Worked example: the ionisation energy, electron affinity and band gap of sheets that contain selenium

We begin with a table of 6 sheets that contain selenium. It shows the ionisation energy, electron affinity and band gap of each crystal, calculated in SIESTA with PBEsol+D3(BJ).

```
crystal	form	ionisation energy (eV)	electron affinity (eV)	band gap (eV)
SnSe2	4 layers	5.6	5.327	0.31
SiGeSn2Se6S2	single layer	5.8	5.469	0.36
Bi2Se3	3 layers	5.5	5.141	0.38
SiGeSn2Se4S4	single layer	6.0	5.560	0.40
SiGeSn2Se2S6	single layer	6.1	5.573	0.50
GaSe	3 layers	5.3	3.894	1.37
```

Of the crystals in the table, GaSe has the largest band gap, 1.37 eV, and SnSe2 has the smallest, 0.31 eV. For the crystals listed, band gap and ionisation energy appear to be unrelated.